Results for crystals of the WC type: transverse speed of sound, minimum optical phonon frequency and lattice parameter c

Below are transverse speed of sound, minimum optical phonon frequency and lattice parameter c for 9 crystals of the WC type. All numbers come from our own PET-OMAD-S calculations in UPET.

```
crystal	transverse speed of sound (km/s)	min. optical phonon at Γ (cm⁻¹)	c (Å)
YNb	1.42	65.12	5.16
YTe	2.56	164.38	3.98
WN	2.71	465.35	2.88
WSi	2.82	350.40	3.55
ZrTe	2.88	209.21	3.86
HfS	3.18	318.77	3.41
NbAs	3.27	261.24	3.49
ZrSe	3.27	236.06	3.61
ZrS	4.00	320.82	3.43
```

Among these crystals, WN shows the highest minimum optical phonon frequency (465.35 cm⁻¹), while YNb shows the lowest (65.12 cm⁻¹). The table shows the lattice parameter c mostly running against the minimum optical phonon frequency: higher minimum optical phonon frequency, smaller lattice parameter c. Compare WSi with HfS: the minimum optical phonon frequency of WSi is higher (350.40 cm⁻¹ against 318.77 cm⁻¹), and still its lattice parameter c is larger, at 3.55 Å against 3.41 Å.